I calculated the Fermi velocity, mean nearest-neighbour distance and density of states near the Fermi level of 16 crystals that contain copper with RPBE in SIESTA. The results are in the table.

```
crystal,mean Fermi velocity (×10⁵ m/s),mean nearest-neighbour distance (Å),DOS within 0.2 eV of the Fermi level (states/eV per atom)
AlCuAg2 (P3m1),10.42,2.7037,0.210
AlCu (WC type),8.91,2.6277,0.233
InCuAg2 (P3m1),10.69,2.8530,0.269
Al3Cu (C2/m),11.12,2.7150,0.355
AlCu (CsCl type),9.18,2.6193,0.357
CuAg2Sn (P3m1),9.52,2.8378,0.359
InCuPd (P3m1),8.57,2.7104,0.371
InNiCu (P3m1),5.63,2.6072,0.525
CuO (P4_2/mmc),2.89,1.9872,0.572
Zr2Cu (I4/mmm),3.92,2.8923,0.618
CuPtIrRu (P4mm),4.51,2.6805,0.720
ScCu (CsCl type),4.65,2.8407,0.723
TiNiCuW (P4mm),2.44,2.5749,0.788
TiCuIrW (P4mm),2.16,2.6230,0.799
AlCuIrRu (P4mm),2.54,2.5781,0.926
Zr2CuPt (P4/mmm),3.48,2.8785,0.950
```

Of the crystals in the table, Zr2CuPt has the highest density of states near the Fermi level, 0.950 states/eV per atom, and AlCuAg2 the lowest density of states near the Fermi level, 0.210 states/eV per atom. There is a tendency for the Fermi velocity to be lower in crystals whose density of states near the Fermi level is higher.

Compare ScCu with CuO: density of states near the Fermi level 0.723 states/eV per atom against 0.572 states/eV per atom, Fermi velocity 4.65 ×10⁵ m/s against 2.89 ×10⁵ m/s. The density of states near the Fermi level of ScCu is higher, and still its Fermi velocity is higher. Likewise, the density of states near the Fermi level of Zr2CuPt is higher than that of TiNiCuW (0.950 states/eV per atom and 0.788 states/eV per atom), yet its Fermi velocity is higher, with 3.48 ×10⁵ m/s for Zr2CuPt and 2.44 ×10⁵ m/s for TiNiCuW. For the 3 crystals that contain silver, the density of states near the Fermi level averages 0.279 states/eV per atom. The remaining crystals average 0.611 states/eV per atom.

Calculations of this kind do not show whether all of these crystals can be made, and some of them exist only on paper.